Below are the lattice parameter a and elastic constant C44 of 11 crystals of the CsCl type. The values come from PBE calculations done in VASP, not from measurement.

| crystal | a (Å) | C44 (GPa) |
|---|---|---|
| ZnNi | 2.89 | 106 |
| GaNi | 2.92 | 80 |
| MnRu | 2.99 | 151 |
| AlRh | 3.00 | 109 |
| AlRu | 3.00 | 125 |
| TiZn | 3.15 | 99 |
| TiPt | 3.18 | 50 |
| TiAu | 3.27 | 67 |
| MnCd | 3.30 | 65 |
| AgHg | 3.45 | 23 |
| KI | 4.34 | 2 |

KI has the largest lattice parameter a in the table, 4.34 Å, and ZnNi the smallest, 2.89 Å. As a rule, the lattice parameter a tends to be smaller where the elastic constant C44 is higher. An example that does not fit is AlRh, whose elastic constant C44 (109 GPa) is higher than that of GaNi (80 GPa), although its lattice parameter a (3.00 Å) is larger than that of GaNi (2.92 Å).